## Calculated mean nearest-neighbour distance, surface energy and minimum direct gap of films that contain gallium

Calculations were carried out with VASP 6.6.1 at the PBEsol level for 10 films that contain gallium. The mean nearest-neighbour distance, surface energy and minimum direct gap obtained are listed below.

| crystal | crystal structure | film | mean nearest-neighbour distance (Å) | surface energy (J/m²) | minimum direct gap (eV) |
|---|---|---|---|---|---|
| Ga2O3(0001) | R-3c | 9.0 Å | 1.88 | 1.1 | 2.929 |
| MgGaInO4(11-20) | R3m | 8.4 Å | 1.96 | 1.2 | 1.791 |
| Sc3Ga2N5(001) | C2/m | 14.8 Å | 2.05 | 1.9 | 1.049 |
| AlGaSbP(11-20) | P3m1 | 4.1 Å | 2.38 | 0.5 | 1.647 |
| Ga2AsP(100) | P-4m2 | 17.7 Å | 2.38 | 0.8 | 1.145 |
| Ga3As2P(010) | Imm2 | 17.8 Å | 2.38 | 0.7 | 1.125 |
| Ga3Sb2As(100) | I-4m2 | 4.2 Å | 2.51 | 0.5 | 0.736 |
| Al2Ga3Sb4P(100) | Imm2 | 4.2 Å | 2.53 | 0.5 | 0.532 |
| GaSb(110) | zinc blende | 13.0 Å | 2.64 | 0.6 | 0.666 |
| Ga2In3Sb5(100) | C2 | 15.1 Å | 2.76 | 0.6 | 0.704 |

The minimum direct gap and the mean nearest-neighbour distance are found to change in opposite directions in most cases. A departure from this tendency is seen for AlGaSbP(11-20) and Sc3Ga2N5(001). Although the minimum direct gap of AlGaSbP(11-20) (1.647 eV) is larger than that of Sc3Ga2N5(001) (1.049 eV), its mean nearest-neighbour distance is larger, at 2.38 Å against 2.05 Å. A further exception is observed for Ga2In3Sb5(100) and Al2Ga3Sb4P(100): the minimum direct gap of Ga2In3Sb5(100) is larger (0.704 eV against 0.532 eV), but its mean nearest-neighbour distance is larger than that of Al2Ga3Sb4P(100) (2.76 Å against 2.53 Å).